WC calculations in GPAW 26.7.0 gave the band gaps listed here for 10 crystals that contain oxygen. Before these calculations, the structures had been relaxed with r2SCAN. The mean atomic mass was derived from the formula alone.

```
crystal	structure	mean atomic mass (u)	band gap (eV)
PbO2	P4_2/mnm	80	0.000
Sr2HgB2O6	R-3m	45	1.445
HfTiGe2O6	I4mm	47	1.509
LaAl2BiO6	P-3m1	50	2.113
Ba2ZrTiO6	Fm-3m	51	2.311
InAsO4	P3_121	42	2.486
TaVBi2O8	P2/c	65	2.519
Sr2TiSnO6	Fm-3m	44	3.131
InPO4	P3_121	35	3.191
KBrO3	R3m	33	3.640
```

- On the whole, a larger band gap went with a lower mean atomic mass in this table.
- Against this tendency, TaVBi2O8 had a larger band gap than Sr2HgB2O6 (2.519 eV and 1.445 eV) but a higher mean atomic mass (65 u and 45 u).
- Ba2ZrTiO6 and HfTiGe2O6 were a further exception: Ba2ZrTiO6 had the larger band gap (2.311 eV against 1.509 eV), yet its mean atomic mass was higher than that of HfTiGe2O6 (51 u against 47 u).